# Results for lattice parameter a, maximum zone-centre phonon frequency without LO shift, formation energy and minimum optical phonon frequency of crystals of space group P-6 that contain selenium

The following table gives the calculated lattice parameter a, maximum zone-centre phonon frequency without LO shift, formation energy and minimum optical phonon frequency of 10 crystals of space group P-6 that contain selenium. The calculations were carried out with PET-OMat-S in UPET.

```
crystal,a (Å),"max. phonon at Γ, no LO shift (cm⁻¹)",formation energy (eV/atom),min. optical phonon at Γ (cm⁻¹)
CdW6PbSe6,8.8840,229,-0.17,32.14
CdW6SnSe6,8.7709,231,-0.15,26.77
CdW6SiSe6,8.4797,236,-0.03,-69.92
Ca2Hg2SeC,7.6221,302,-0.10,-64.92
Ba2CuSe3,7.3789,239,-1.07,16.24
CaHgGeSe3,7.1248,299,-0.59,31.17
CaCdGeSe3,7.1066,169,-0.65,-133.10
CaMgGeSe3,7.0120,204,-0.89,-129.23
CaZnGeSe3,6.9541,174,-0.61,-132.34
CaCuGeSe3,6.7067,243,-0.51,-99.85
```

The largest lattice parameter a in the table is found for CdW6PbSe6 (8.8840 Å), and the smallest lattice parameter a for CaCuGeSe3 (6.7067 Å). The minimum optical phonon frequency tends to be higher where the lattice parameter a is larger. An exception is provided by CdW6SiSe6 and CaHgGeSe3. The lattice parameter a is larger for CdW6SiSe6, at 8.4797 Å compared with 7.1248 Å, yet the minimum optical phonon frequency of CdW6SiSe6 is lower, at −69.92 cm⁻¹ compared with 31.17 cm⁻¹. A similar exception is presented by CaCdGeSe3 relative to CaCuGeSe3. The lattice parameter a of CaCdGeSe3 is larger (7.1066 Å against 6.7067 Å), while its minimum optical phonon frequency is lower, with −133.10 cm⁻¹ compared with −99.85 cm⁻¹. In the series CaZnGeSe3 6.9541 Å, CaCdGeSe3 7.1066 Å, CaHgGeSe3 7.1248 Å, in which a single element is replaced by the next one down its group, the lattice parameter a rises at each step. A negative entry in the table of phonon frequencies is to be read as an imaginary frequency. Where one occurs, the structure is not stable in this form. The calculations do not establish that every one of these crystals can be made, and a number of them exist only on paper.